Calculated effective electron mass, mean nearest-neighbour distance and band gap of crystals that contain rubidium

We calculate the effective electron mass, mean nearest-neighbour distance and band gap of 9 crystals that contain rubidium with r2SCAN in GPAW, and the table below gives the results.

```
crystal     structure  electron mass (mₑ)  mean nearest-neighbour distance (Å)  band gap (eV)
RbCl        rock salt                 0.4                               3.2964            5.6
CsRbPtI6        F-43m                 0.4                               3.0072            0.6
Rb2AgBiCl6      Fm-3m                 0.4                               2.8962            2.1
RbKCa2F6        Fm-3m                 0.5                               2.4050            7.2
RbNbN2           R-3m                 0.5                               2.3202            1.1
RbTaN2           R-3m                 0.5                               2.3201            1.3
Rb2InAgF6       Fm-3m                 0.5                               2.3148            2.3
RbKMg2F6        Fm-3m                 0.5                               2.1793            8.3
Rb2PtC2         P-3m1                 0.3                               2.1644            1.2
```

In this table, mean nearest-neighbour distance and effective electron mass show no clear relation. We find nearly the same mean nearest-neighbour distance for RbKMg2F6 and Rb2PtC2, 2.1793 Å and 2.1644 Å, while their values of effective electron mass, 0.5 mₑ and 0.3 mₑ, differ clearly.